# Computed density, mean nearest-neighbour distance and bulk modulus for a set of crystals of space group Cmc2_1

Listed here are 16 crystals of space group Cmc2_1 together with their density, mean nearest-neighbour distance and bulk modulus, as calculated in SevenNet at the SevenNet-l3i5 level.

| crystal | density (g/cm³) | mean nearest-neighbour distance (Å) | bulk modulus (GPa) |
|---|---|---|---|
| Hf3CoNiSi3 | 10.0 | 2.45 | 179 |
| LuTaO4 | 8.7 | 2.01 | 114 |
| LaSbO4 | 6.4 | 2.06 | 126 |
| La2SeSO2 | 5.7 | 2.35 | 81 |
| BaSrHgP2 | 5.6 | 2.83 | 39 |
| Si2SnC3 | 4.8 | 1.95 | 175 |
| Ga4CO4 | 4.6 | 1.90 | 104 |
| BaSrCdP2 | 4.6 | 2.87 | 41 |
| BaSrZnP2 | 4.3 | 2.75 | 45 |
| MgZnCdS2O | 4.1 | 2.25 | 64 |
| SiAs2O5 | 3.8 | 1.74 | 56 |
| MgZnCdS3 | 3.6 | 2.43 | 57 |
| Li4SnS3O | 2.7 | 2.16 | 38 |
| Na2SiO3 | 2.5 | 1.86 | 63 |
| Li4ZrS3O | 2.4 | 2.18 | 40 |
| Li4TiS3O | 2.0 | 2.09 | 38 |

Along the series BaSrZnP2 45 GPa, BaSrCdP2 41 GPa, BaSrHgP2 39 GPa, in which one element is replaced by the next down its group, the bulk modulus falls at each step. On the whole, the density tends to be higher where the bulk modulus is higher.

The tendency does not hold for Na2SiO3 and BaSrHgP2. Although Na2SiO3 has a higher bulk modulus (63 GPa, against 39 GPa for BaSrHgP2), its density of 2.5 g/cm³ is lower than the 5.6 g/cm³ of BaSrHgP2. Another exception is MgZnCdS3, whose bulk modulus of 57 GPa is higher than the 41 GPa of BaSrCdP2, while its density of 3.6 g/cm³ is nonetheless lower than that of BaSrCdP2, which is 4.6 g/cm³.